Calculated band gaps, crystals of two elements

For 9 crystals of two elements, the band gaps were calculated with TASK using VASP. The results are tabulated below. Structures used here came from an earlier relaxation with HSE06+D3. Mean atomic mass was not a result of the runs. It was worked out from each formula.

| crystal | structure | mean atomic mass (u) | band gap (eV) |
|---|---|---|---|
| SiF4 | C2/c | 21 | 11.786 |
| CO2 | Pbcn | 15 | 9.604 |
| CO2 | rutile | 15 | 9.387 |
| CO | Pnma | 14 | 7.144 |
| CS2 | Cmce | 25 | 4.207 |
| CS2 | rutile | 25 | 3.947 |
| CS2 | P4_2/mnm | 25 | 3.946 |
| Te2C | rutile | 89 | 1.838 |
| Te2C | Pbcn | 89 | 1.642 |

Crystals with a larger band gap mostly had a lower mean atomic mass. One case ran the other way: SiF4, with the larger band gap (11.786 eV against 7.144 eV for CO), had a mean atomic mass of 21 u, higher than the 14 u of CO. The mean band gap was 8.712 eV among the 3 crystals that contain oxygen and 4.561 eV among the rest. Of the crystals in the table, SiF4 had the largest band gap (11.786 eV) and Te2C (Pbcn) the smallest band gap (1.642 eV).